For 11 crystals that contain oxygen, the band gaps listed in the table are results of calculations carried out with GPAW at the MS2 level. All crystals were first relaxed at the PBEsol level, and these structures were then used throughout. Mean atomic masses are included for reference and follow from the formulas rather than from any calculation.

```
crystal    structure  mean atomic mass (u)  band gap (eV)
LiInO         P4/mmm                  45.9           0.00
CaZr2SnO6     P4/mmm                  43.7           2.79
KLaRu2O6      P4/mmm                  47.6           0.00
Ga2O3           C2/m                  37.5           2.49
TaNbO4       P-42_1m                  56.3           0.00
TaWO4        P-42_1m                  71.5           0.00
TiO2        P4_2/nmc                  26.6           2.91
Si2GeSnO8       Pmmm                  31.3           2.54
WMoO6           Pmm2                  47.0           0.36
Ca2TaGaO6       I4/m                  42.7           4.60
NbO            Pm-3m                  54.5           0.00
```

The data suggest that the mean atomic mass is generally lower in crystals whose band gap is larger. One pair that goes against it is CaZr2SnO6 and Ga2O3. Although CaZr2SnO6 has the larger band gap, 2.79 eV compared with 2.49 eV, its mean atomic mass of 43.7 u is higher than the 37.5 u of Ga2O3.

These calculations leave open whether each of the crystals can be made, and several of them have so far existed only on paper.